**Computed change in volume per atom, substitution energy and distance to the site's neighbours of sulfur-doped crystals**

The table lists the change in volume per atom, substitution energy and distance to the site's neighbours of 11 sulfur-doped crystals, calculated with PET-MAD-S 1.6+D3(BJ) in UPET.

```
crystal,crystal structure,defect,change in volume (%),substitution energy (eV),mean distance to neighbours (Å)
MgH2SeO5,C2/c,"S-doped, cell of 36 atoms",-2.1,-3.5,1.4788
Al2GaAs2P,P3m1,"S-doped, cell of 24 atoms",-0.9,-0.7,2.4404
In6AsP5,Cm,"S-doped, cell of 24 atoms",0.4,-0.6,2.6442
In3AsP2,Pmm2,"S-doped, cell of 24 atoms",-0.4,-0.5,2.6446
MoSe2,R3m,"S-doped, cell of 36 atoms",-0.5,-0.5,2.4128
Mo4Te3Se5,P3m1,"S-doped, cell of 36 atoms",-0.5,-0.4,2.4196
Ga2AsP,Pm,"S-doped, cell of 24 atoms",-0.4,-0.3,2.4765
Ga4As3P,P-43m,"S-doped, cell of 32 atoms",0.6,-0.2,2.4928
Ga5As3P2,R3m,"S-doped, cell of 40 atoms",0.5,-0.1,2.4892
Bi4Se3,R-3m,"S-doped, cell of 28 atoms",-0.3,0.0,2.7624
AgCl,rock salt,"S-doped, cell of 32 atoms",0.4,0.9,2.5484
```

S-doped AgCl has the highest substitution energy in the table, 0.9 eV, and S-doped MgH2SeO5 the lowest, -3.5 eV. Change in volume per atom and substitution energy mostly rise together: a larger change in volume per atom usually means a higher substitution energy. S-doped In6AsP5 and S-doped Mo4Te3Se5 go against this. S-doped In6AsP5 has the larger change in volume per atom (0.4 % against -0.5 %), yet its substitution energy is lower: -0.6 eV against -0.4 eV.

Defects: neutral. Reference for exchanged atoms: the pure elements.